This table presents the lattice parameter a and density of 16 crystals of the CsCl type. The values were computed with LDA using GPAW. Unlike the other columns, the mean atomic mass is determined by the formula alone and was not calculated.

```
crystal	mean atomic mass (u)	a (Å)	density (g/cm³)
TaRu	141	3.115	15.5
ZrOs	141	3.216	14.1
TiPt	121	3.115	13.3
InPd	111	3.212	11.1
SmO	83	2.985	10.4
LiHg	104	3.220	10.3
YHg	145	3.628	10.1
PbTe	167	3.866	9.6
AlRu	64	2.955	8.2
LiPd	57	2.913	7.6
TiSe	63	3.128	6.9
BAs	43	2.885	5.9
CsI	130	4.413	5.0
AlO	21	2.713	3.6
LiF	13	2.465	2.9
NaCl	29	3.375	2.5
```

Of all the entries, CsI shows the largest lattice parameter a (4.413 Å) and LiF the smallest (2.465 Å). As a rule, those crystals whose mean atomic mass is higher also have a lattice parameter a that is larger.

Not every pair follows the trend. TaRu, whose mean atomic mass is higher than that of NaCl (141 u versus 29 u), has a lattice parameter a of 3.115 Å, which is smaller than the 3.375 Å found for NaCl. Splitting the table into the 3 crystals that contain lithium and the remainder gives mean lattice parameters a of 2.866 Å and 3.277 Å, respectively.